Calculated band gaps for crystals that contain gallium

Band gaps of 11 crystals that contain gallium, from LDA calculations in GPAW 26.7.0. The structures used had been relaxed with r2SCAN+D3(BJ). Mean atomic mass: from the formula, not from the calculations.

```
crystal      structure  mean atomic mass (u)  band gap (eV)
GaB5N6           P-62m                    17          3.731
AlGa3B2N6           Cm                    28          1.616
Ga3SbTe4Se2         Pm                   100          0.318
Ga2SeS            C2/m                    63          0.989
Ga2TeSe            R3m                    87          0.461
Ga2Se3           P-3m1                    75          0.000
GaIn3Te2S2        P3m1                    92          0.217
Ga2In4Se9         C2/m                    87          0.443
Ga3InS4           P3m1                    57          1.099
Ga4Hg4Se7S        P3m1                   104          0.000
GaInS2            P3m1                    62          0.817
```

Crystals with a larger band gap mostly have a lower mean atomic mass. For Ga3SbTe4Se2 the band gap is larger than for Ga2Se3 (0.318 eV, 0.000 eV), but the mean atomic mass is higher (100 u, 75 u). The 6 crystals that contain selenium have a mean band gap of 0.368 eV, the others 1.496 eV.